**Band gap and mean nearest-neighbour distance of crystals that contain oxygen**

Below are band gap and mean nearest-neighbour distance of 9 crystals that contain oxygen, calculated with PBE using VASP.

```
crystal     structure  band gap (eV)  mean nearest-neighbour distance (Å)
TaAsO4           Cmcm            1.8                               1.8937
ZrHf2TiO8        C2/m            2.5                               2.0287
BaTiSnPbO6       Ama2            2.8                               2.0619
YNbO4           P-4m2            1.7                               2.0965
In2AgAu5O4         Pm            0.0                               2.1014
KTaBi2O6         P4mm            1.7                               2.1997
BaZr2SnO6        Cmcm            2.5                               2.2067
Nb2BO            R-3m            0.0                               2.2466
RbLaO2           R-3m            3.5                               2.6118
```

The largest mean nearest-neighbour distance belongs to RbLaO2 (2.6118 Å) and the smallest to TaAsO4 (1.8937 Å). The mean nearest-neighbour distance says little about the band gap here. YNbO4 and In2AgAu5O4 have nearly the same mean nearest-neighbour distance (2.0965 Å, 2.1014 Å) but clearly different band gap: 1.7 eV vs 0.0 eV.